## Crystals that contain oxygen compared by density, band gap and mean nearest-neighbour distance

Values of density, band gap and mean nearest-neighbour distance were computed with PBEsol in Quantum ESPRESSO 7.5 for 10 crystals that contain oxygen. They are listed below. The mean atomic mass is not a result of the calculations. It follows directly from the chemical formula.

| crystal | density (g/cm³) | band gap (eV) | mean atomic mass (u) | mean nearest-neighbour distance (Å) |
|---|---|---|---|---|
| LiAlO2 (P4/mmm) | 3.662 | 4.0 | 16 | 1.85 |
| Na2TaNbO6 (Amm2) | 4.185 | 3.8 | 42 | 1.95 |
| Sr2HfSnO6 (P4/m) | 7.044 | 3.6 | 57 | 2.17 |
| Sc2TaNbO8 (P1) | 6.355 | 2.8 | 41 | 1.99 |
| Nb2O5 (Cmcm) | 4.513 | 2.7 | 38 | 1.87 |
| InNO3 (R3m) | 3.627 | 2.2 | 35 | 1.58 |
| LaScInBiO6 (Pm) | 6.859 | 2.0 | 60 | 2.12 |
| NbV2WO8 (Imm2) | 6.583 | 0.0 | 42 | 1.95 |
| Sr4Fe4O11 (Cmmm) | 5.668 | 0.0 | 39 | 2.02 |
| BaSnSO2 (P4/mmm) | 5.984 | 0.0 | 64 | 2.36 |

For most crystals in the table, a larger mean nearest-neighbour distance corresponds to a higher density. This does not hold for Sr4Fe4O11 and NbV2WO8: Sr4Fe4O11 has the larger mean nearest-neighbour distance of the two, 2.02 Å compared with 1.95 Å, while its density of 5.668 g/cm³ is lower than the 6.583 g/cm³ of NbV2WO8. Of all crystals in the table, Sr2HfSnO6 has the highest density, at 7.044 g/cm³. InNO3 has the lowest, at 3.627 g/cm³. The band gaps obtained with PBEsol are generally smaller than those from measurements.